# Band gaps of crystals that contain silicon

This file covers 11 crystals that contain silicon. Their band gaps are results of calculations with PBEsol+D3 in GPAW, not measured values. All calculations start from structures previously relaxed with r2SCAN. The mean atomic mass is determined by the formula and is therefore independent of the method used.

```json
[
  {"crystal": "SiC3N4", "structure": "Pm", "band gap (eV)": 1.42, "mean atomic mass (u)": 15},
  {"crystal": "Na2Si2O5", "structure": "Ccc2", "band gap (eV)": 4.51, "mean atomic mass (u)": 20},
  {"crystal": "AlSiCN", "structure": "P3m1", "band gap (eV)": 3.30, "mean atomic mass (u)": 20},
  {"crystal": "SiN", "structure": "Pnnm", "band gap (eV)": 1.49, "mean atomic mass (u)": 21},
  {"crystal": "MgInSiN3", "structure": "Cc", "band gap (eV)": 2.05, "mean atomic mass (u)": 35},
  {"crystal": "SiGeSn2O8", "structure": "Pmmm", "band gap (eV)": 1.54, "mean atomic mass (u)": 39},
  {"crystal": "ZnInSiN3", "structure": "Cc", "band gap (eV)": 1.58, "mean atomic mass (u)": 42},
  {"crystal": "Zn3Si2GeP6", "structure": "C2", "band gap (eV)": 0.53, "mean atomic mass (u)": 43},
  {"crystal": "Si2GeSnC2", "structure": "Imm2", "band gap (eV)": 0.00, "mean atomic mass (u)": 45},
  {"crystal": "CdCu2SiS4", "structure": "Ama2", "band gap (eV)": 0.00, "mean atomic mass (u)": 49},
  {"crystal": "SiSn2Pb", "structure": "R3m", "band gap (eV)": 0.00, "mean atomic mass (u)": 118}
]
```

- Across the table, the mean atomic mass mostly falls as the band gap rises, though not in every case.
- One case that departs from this is MgInSiN3, whose band gap of 2.05 eV exceeds the 1.42 eV of SiC3N4, while its mean atomic mass of 35 u is higher than the 15 u of SiC3N4.
- Of the crystals listed, 3 contain tin. Their mean band gap is 0.51 eV, against 1.86 eV for the remainder.

It should be kept in mind that PBEsol+D3 generally gives band gaps below the measured ones.